Density and formation energy in a set of crystals of space group R3m that contain phosphorus

The density and formation energy tabulated here were calculated for 8 crystals of space group R3m that contain phosphorus. The calculations used PET-OMat-S+D3(BJ) and were run in UPET 0.3.1.

| crystal | density (g/cm³) | formation energy (eV/atom) |
|---|---|---|
| CdSnSbP | 5.35 | 0.017 |
| In4AsP2N | 5.35 | -0.016 |
| In5SbP4 | 4.99 | -0.122 |
| AlGa4As3P2 | 4.52 | -0.352 |
| Ga4AsP3 | 4.45 | -0.369 |
| Ga3P3H2 | 3.64 | -0.213 |
| Al5As2P3 | 2.95 | -0.502 |
| K4CdAsP | 2.47 | -0.371 |

In terms of formation energy, CdSnSbP (0.017 eV/atom) and Al5As2P3 (-0.502 eV/atom) mark the two ends of the range. Crystals with a higher formation energy tend, on the whole, to have a higher density as well. One departure from the trend involves Ga3P3H2 and AlGa4As3P2. The formation energy is -0.213 eV/atom for Ga3P3H2 and -0.352 eV/atom for AlGa4As3P2, whereas the density is 3.64 g/cm³ and 4.52 g/cm³ respectively, so the density of Ga3P3H2 is lower despite its higher formation energy. Ga4AsP3 and K4CdAsP are practically level in formation energy, with -0.369 eV/atom and -0.371 eV/atom, yet their density differs clearly, being 4.45 g/cm³ for the former and 2.47 g/cm³ for the latter. The 5 crystals that contain arsenic have a mean formation energy of -0.322 eV/atom, against -0.106 eV/atom for the rest.